## Distance to the site's neighbours and change in volume per atom of point defects in crystals that contain antimony

The values below are calculated, not measured. They give the distance to the site's neighbours and change in volume per atom of 8 point defects in crystals that contain antimony, from PBE runs in VASP.

| crystal | crystal structure | defect | mean distance to neighbours (Å) | change in volume (%) |
|---|---|---|---|---|
| KAg2SbS4 | I-42m | Cd-doped, cell of 32 atoms | 2.61 | 1.3 |
| Sb2As2Te5Se | Cm | P-doped, cell of 30 atoms | 2.90 | −2.5 |
| GaSb | R3m | Zn-doped, −1.5% biaxial strain in the (111) plane, cell of 32 atoms | 2.63 | −0.3 |
| LaSb2As3 | Amm2 | 16.7% Sn, +1.5% biaxial strain in the (10-10) plane | 3.06 | 1.7 |
| Cu4SbAs | P4mm | Ga-doped, cell of 24 atoms | 2.68 | −0.3 |
| AlGa2InSb4 | Pmm2 | Cd-doped, cell of 32 atoms | 2.80 | 0.8 |
| GaIn4Sb3As2 | R3m | Hg-doped, cell of 30 atoms | 2.75 | −0.5 |
| AlIn2Sb3 | I-4m2 | Cd-doped, cell of 30 atoms | 2.85 | 0.3 |

The distance to the site's neighbours does not follow the change in volume per atom in any clear way here. The change in volume per atom ranges from −2.5 % for P-doped Sb2As2Te5Se to 1.7 % for LaSb2As3 with 16.7% Sn.